### Worked example: minimum direct gap and volume per atom of crystals of two elements

The values in the table are not measured but calculated: minimum direct gap and volume per atom for 8 crystals of two elements, obtained with vdW-DF2 in VASP 6.6.1. The mean atomic mass in the table is simply derived from the formula of each crystal.

```
crystal               minimum direct gap (eV)  mean atomic mass (u)  volume per atom (Å³)
Se2C (Pa-3)                              2.41                  56.7                 33.16
HgCl2 (Pnma)                             2.22                  90.5                 29.76
CO2 (Pa-3)                               6.44                  14.7                 14.43
Al2O3 (C2/m)                             4.70                  20.4                  9.93
MgO (rock salt)                          4.63                  20.2                  9.77
Mg2Si (antifluorite)                     1.82                  25.6                 21.83
Al2O3 (Cmc2_1)                           3.98                  20.4                 13.80
Al2O3 (R-3c)                             5.73                  20.4                  9.02
```

The volume per atom ranges from 9.02 Å³ for Al2O3 (R-3c) up to 33.16 Å³ for Se2C. If we order the crystals by volume per atom, the mean atomic mass mostly increases along the list as well. A case that runs against it is CO2, whose volume per atom of 14.43 Å³ exceeds the 9.02 Å³ of Al2O3 (R-3c), while its mean atomic mass of 14.7 u is lower than the value for Al2O3 (R-3c), 20.4 u.